# Density of states near the Fermi level, net spin moment per atom and degree of spin polarisation near the Fermi level computed for a set of crystals of four elements

The density of states near the Fermi level, net spin moment per atom and degree of spin polarisation near the Fermi level of 12 crystals of four elements were computed at the SCAN level with VASP. The table below collects the results. The geometries had been relaxed with a different method, r2SCAN, prior to these calculations. The mean atomic mass followed from the formula and was not part of the calculated results.

| crystal | structure | DOS within 0.2 eV of the Fermi level (states/eV per atom) | mean atomic mass (u) | net moment per atom (μB) | degree of spin polarisation (%) |
|---|---|---|---|---|---|
| NbFePb2O6 | P4/mmm | 0.117 | 65.91 | 0.483 | 62.1 |
| Sr2TaFeO6 | P4/mmm | 0.145 | 50.80 | 0.470 | 66.9 |
| Ba2NbFeO6 | P4/mmm | 0.150 | 51.94 | 0.474 | 55.6 |
| Ca2TiVO6 | P4/mmm | 0.178 | 27.50 | 0.100 | 98.6 |
| Sr2TiVO6 | P4/mmm | 0.183 | 37.00 | 0.100 | 99.5 |
| Ba2TiVO6 | P4/mmm | 0.188 | 46.95 | 0.100 | 100.0 |
| FeRuBi2O6 | C2/m | 0.303 | 67.09 | 0.599 | 90.3 |
| HfCoPtSi2 | Cmme | 0.362 | 97.73 | 0.185 | 7.9 |
| Mn2AlGaPb2 | P4mm | 0.439 | 103.50 | 1.200 | 34.6 |
| Mn2AlGaSn2 | P4mm | 0.502 | 74.00 | 1.099 | 35.2 |
| TiAl3Co3Mo | R-3m | 0.569 | 50.20 | 0.601 | 14.4 |
| VTlAgF6 | F-43m | 0.918 | 53.02 | 0.111 | 100.0 |

For Ca2TiVO6 98.6 %, Sr2TiVO6 99.5 %, Ba2TiVO6 100.0 %, in which one element moved down its group, the degree of spin polarisation near the Fermi level went up at every step. A larger net spin moment per atom generally went together with a lower degree of spin polarisation near the Fermi level. FeRuBi2O6 and HfCoPtSi2 did not follow this tendency. FeRuBi2O6 had the larger net spin moment per atom of the two (0.599 μB against 0.185 μB), but its degree of spin polarisation near the Fermi level of 90.3 % was higher than the 7.9 % of HfCoPtSi2. FeRuBi2O6 and TiAl3Co3Mo had nearly the same net spin moment per atom (0.599 μB and 0.601 μB), but their degree of spin polarisation near the Fermi level differed clearly (90.3 % against 14.4 %). The mean degree of spin polarisation near the Fermi level was 99.5 % for the 4 crystals that contain vanadium, and 45.9 % for the rest.